This section treats 15 crystals of space group C2/m. The table gives their maximum zone-centre phonon frequency without LO shift, shear modulus, Poisson's ratio and minimum optical phonon frequency, each computed with MEAM in LAMMPS 22 Jul 2025.

```
crystal,"max. phonon at Γ, no LO shift (cm⁻¹)",shear modulus (GPa),Poisson's ratio,min. optical phonon at Γ (cm⁻¹)
CoCu4,239.8,55.11,0.3427,133
NiCu6,247.3,56.63,0.3309,107
CoCu2,234.1,59.60,0.3451,105
Ni3Pd2,243.2,64.55,0.3451,123
Ni4Pt3,244.9,69.08,0.3585,95
Fe5Ni,274.0,69.94,0.3213,100
Fe2Co4Ni,370.6,70.67,0.3420,130
FeCo3,315.9,76.07,0.3370,129
MnFe3Ni8,296.9,80.62,0.3042,116
MnFe6,283.6,82.21,0.2865,155
Ni5Pt,284.3,83.85,0.3166,100
CoNi2,305.0,92.46,0.3060,143
CoNi4,312.2,92.88,0.2976,177
CoNi6,291.4,93.09,0.2948,150
Co5Pd3,338.6,104.41,0.3290,112
```

A higher shear modulus tends to go with a higher maximum zone-centre phonon frequency without LO shift in this table. CoNi6 and Fe2Co4Ni depart from the trend. With a shear modulus of 93.09 GPa, CoNi6 exceeds Fe2Co4Ni (70.67 GPa), yet the maximum zone-centre phonon frequency without LO shift of CoNi6, 291.4 cm⁻¹, is lower than that of Fe2Co4Ni, 370.6 cm⁻¹. Likewise, Ni5Pt reaches a higher shear modulus than FeCo3 (83.85 GPa versus 76.07 GPa) and still has a lower maximum zone-centre phonon frequency without LO shift, with 284.3 cm⁻¹ against 315.9 cm⁻¹. The mean shear modulus is 57.11 GPa among the 3 crystals that contain copper and 81.65 GPa among the others.